The table lists the shear modulus and density of 11 crystals of space group R3, calculated with SevenNet-0 in SevenNet 0.13.0.

```
crystal	shear modulus (GPa)	density (g/cm³)
CsKPbH6O6	7.5	4.233
MgZn5Te6	14.4	5.088
Ba3CaMg2B3O9F3	24.0	3.982
NaNb2AgO6	30.4	5.382
MgZn4CdO6	36.3	5.234
Fe4Si3Sn	45.6	7.046
La2ScInO6	52.6	6.189
Ti2AlGaO6	55.3	4.673
Lu2ScAlO6	78.0	7.354
Al3BiO6	83.9	6.302
Zn2SiSnO6	91.3	6.084
```

The highest density belongs to Lu2ScAlO6 (7.354 g/cm³), the lowest density to Ba3CaMg2B3O9F3 (3.982 g/cm³). Crystals with a higher density mostly have a higher shear modulus as well. An exception: NaNb2AgO6, with a higher density than Ti2AlGaO6 (5.382 g/cm³ against 4.673 g/cm³), has a shear modulus of 30.4 GPa, which is lower than the 55.3 GPa of Ti2AlGaO6. Likewise, Fe4Si3Sn has a higher density than Zn2SiSnO6 (7.046 g/cm³ vs. 6.084 g/cm³) and nevertheless a lower shear modulus (45.6 GPa vs. 91.3 GPa). For the 3 crystals that contain magnesium, the density averages 4.768 g/cm³, compared with 5.908 g/cm³ for all others. La2ScInO6 and Zn2SiSnO6 have nearly the same density (6.189 g/cm³ and 6.084 g/cm³) but clearly different values of shear modulus (52.6 GPa and 91.3 GPa).